Crystals that contain oxygen: mean nearest-neighbour distance, band gap and density

This table holds mean nearest-neighbour distance, band gap and density for 10 crystals that contain oxygen. The calculations used AM05 as implemented in VASP 6.6.1. The column with mean atomic mass needs no calculation. The formula fixes it.

| crystal | structure | mean nearest-neighbour distance (Å) | band gap (eV) | density (g/cm³) | mean atomic mass (u) |
|---|---|---|---|---|---|
| AlGaO3 | Cm | 1.827 | 3.2 | 4.795 | 28.94 |
| LiTaO3 | R3c | 1.947 | 3.7 | 7.384 | 47.18 |
| Zn3SnO4 | P3m1 | 2.010 | 0.0 | 5.920 | 47.36 |
| GeAsO3 | Fm-3m | 2.038 | 0.7 | 5.627 | 39.11 |
| LaCoO3 | cubic perovskite | 2.046 | 0.0 | 7.565 | 49.17 |
| NiO | R-3m | 2.057 | 0.5 | 7.123 | 37.35 |
| PbAsO3 | Fm-3m | 2.081 | 0.6 | 8.843 | 66.02 |
| SnPbO3 | cubic perovskite | 2.205 | 1.4 | 9.194 | 74.78 |
| La3YO6 | P3m1 | 2.359 | 3.9 | 6.503 | 60.16 |
| Bi2SeO2 | I4/mmm | 2.505 | 0.4 | 9.607 | 105.79 |

We see no clear link between the band gap and the density here.

With AM05, band gaps usually come out smaller than measured.